Density and volume per atom of crystals that contain niobium: calculated values

Below are calculated values of density and volume per atom for 7 crystals that contain niobium. All calculations used LDA in SIESTA.

```json
[
  {"crystal": "NbTe4 (P4/mcc)", "density (g/cm³)": 7.13, "volume per atom (Å³)": 28.1},
  {"crystal": "Nb3WTe8 (Imm2)", "density (g/cm³)": 8.09, "volume per atom (Å³)": 25.4},
  {"crystal": "NbSeS (R3m)", "density (g/cm³)": 5.76, "volume per atom (Å³)": 19.6},
  {"crystal": "NbReSe2S2 (P3m1)", "density (g/cm³)": 7.51, "volume per atom (Å³)": 18.5},
  {"crystal": "Ta2NbGe6 (C222)", "density (g/cm³)": 10.53, "volume per atom (Å³)": 15.6},
  {"crystal": "NbRu (CsCl type)", "density (g/cm³)": 10.53, "volume per atom (Å³)": 15.3},
  {"crystal": "Nb2MoCN2 (P3m1)", "density (g/cm³)": 8.56, "volume per atom (Å³)": 10.4}
]
```

The density and the volume per atom tend to move in opposite directions. Where the density is higher, the volume per atom is mostly smaller. One exception is Ta2NbGe6 against Nb2MoCN2: Ta2NbGe6 has the higher density (10.53 g/cm³ against 8.56 g/cm³), yet its volume per atom is larger (15.6 Å³ against 10.4 Å³). Ta2NbGe6 is denser than Nb2MoCN2 because its atoms are heavier on average (99.0 u against 53.6 u). Density is mean atomic mass over volume per atom, and the mass ratio exceeds the volume ratio. As a rule, LDA volumes are slightly smaller than measured, so the densities are slightly high.